Table of Fermi velocity and density of states near the Fermi level for crystals that contain tungsten

Listed below are the Fermi velocity and density of states near the Fermi level of 14 crystals that contain tungsten. The numbers come from calculations with LDA (VWN) as the method and FLEUR as the code. Structural relaxation was not part of these runs. It had been done before, with r2SCAN. Unlike the other columns, the mean atomic mass needs no calculation. It is fixed by the chemical formula.

| crystal | mean atomic mass (u) | mean Fermi velocity (×10⁵ m/s) | DOS within 0.2 eV of the Fermi level (states/eV per atom) |
|---|---|---|---|
| TiW (R-3m) | 115.85 | 3.80 | 1.516 |
| TaW (R-3m) | 182.39 | 4.95 | 1.148 |
| VW (Cmmm) | 117.39 | 5.05 | 0.914 |
| VW (Fd-3m) | 117.39 | 5.18 | 0.897 |
| TaVW2 (Pmmm) | 149.89 | 5.05 | 0.894 |
| WMoN2 (R-3m) | 76.95 | 4.98 | 0.750 |
| TaW (Cmmm) | 182.39 | 6.65 | 0.734 |
| TaW (Fd-3m) | 182.39 | 6.78 | 0.713 |
| NbW (Cmme) | 138.37 | 6.17 | 0.654 |
| WAs (I4_1md) | 129.38 | 3.96 | 0.653 |
| PtIrWMo (Pmm2) | 166.77 | 5.33 | 0.514 |
| WMoSiC (Pmm2) | 79.97 | 3.83 | 0.476 |
| NbWSiC (Pmm2) | 79.21 | 3.84 | 0.475 |
| TaW2Mo (Pmmm) | 161.15 | 7.55 | 0.418 |

The highest Fermi velocity in this set belongs to TaW2Mo (7.55 ×10⁵ m/s) and the lowest to TiW (3.80 ×10⁵ m/s). The mean atomic mass and the Fermi velocity move mostly in the same direction: a higher mean atomic mass usually goes with a higher Fermi velocity. The tendency does not hold for TaW (R-3m) compared with NbW. With 182.39 u its mean atomic mass is higher than the 138.37 u of NbW, while its Fermi velocity of 4.95 ×10⁵ m/s is lower than 6.17 ×10⁵ m/s. A further exception is TiW: its mean atomic mass of 115.85 u is higher than that of WMoN2 (76.95 u), yet its Fermi velocity of 3.80 ×10⁵ m/s is lower than that of WMoN2, which is 4.98 ×10⁵ m/s. Averaged over the 5 crystals that contain tantalum, the Fermi velocity is 6.20 ×10⁵ m/s, and over the remaining ones it is 4.68 ×10⁵ m/s.